# Crystals that contain arsenic: calculated Poisson's ratio and bulk modulus

The table below lists the Poisson's ratio and bulk modulus of 6 crystals that contain arsenic. All values were calculated with MACE-MPA-0+D3(BJ) in MACE 0.3.16.

```
crystal             Poisson's ratio  bulk modulus (GPa)
Ca3Ag3As2P (P-62m)            0.263               75.18
Ga6AsP5 (Cm)                  0.289               84.04
ZnSnAsP (Cc)                  0.325               74.80
Al2InAs3 (C222)               0.333               75.97
GaIn4As5 (Imm2)               0.334               58.96
In5SbAs2P2 (Imm2)             0.338               58.41
```

There is a general tendency for the Poisson's ratio to be lower where the bulk modulus is higher. The tendency does not hold for every pair. Compare Ga6AsP5 and Ca3Ag3As2P: Ga6AsP5 has the higher bulk modulus (84.04 GPa against 75.18 GPa), while its Poisson's ratio is higher (0.289 against 0.263). The crystals Ca3Ag3As2P and Al2InAs3 agree closely in bulk modulus (75.18 GPa against 75.97 GPa) but differ markedly in Poisson's ratio (0.263 against 0.333).